Calculations with PBEsol in the unnamed plane-wave code gave the mean nearest-neighbour distance and density of states near the Fermi level shown below for 18 single layers.

\begin{tabular}{lrr}
\hline
crystal & mean nearest-neighbour distance (Å) & DOS within 0.2 eV of the Fermi level (states/eV per atom) \\
\hline
Zr2VWS8 & 2.421 & 0.578 \\
MgCuAsBr & 2.461 & 0.231 \\
MnCrS2Br2 & 2.405 & 0.429 \\
Hf2Te3S3 & 2.537 & 0.226 \\
VWTe4 & 2.670 & 0.599 \\
CdGeSe3 & 2.618 & 0.433 \\
HgGeSe3 & 2.632 & 0.502 \\
WMoTe4 & 2.724 & 0.186 \\
ZrSnTeSe3 & 2.691 & 0.175 \\
W2MoSn2S10 & 2.424 & 0.216 \\
FeNiPBr & 2.194 & 0.630 \\
Ta2W2MoS10 & 2.406 & 0.352 \\
ZnGeSe3 & 2.513 & 0.322 \\
ZnPd5Br2 & 2.628 & 0.817 \\
VBiSb2Br2 & 2.648 & 0.606 \\
VPd5Br2 & 2.661 & 0.815 \\
Nb4S3O5 & 2.140 & 0.482 \\
VMoS4 & 2.346 & 0.382 \\
\hline
\end{tabular}

Sorting by density of states near the Fermi level gives no clear ordering of the mean nearest-neighbour distance. Of all entries, ZnPd5Br2 has the highest density of states near the Fermi level (0.817 states/eV per atom). The lowest belongs to ZrSnTeSe3 (0.175 states/eV per atom).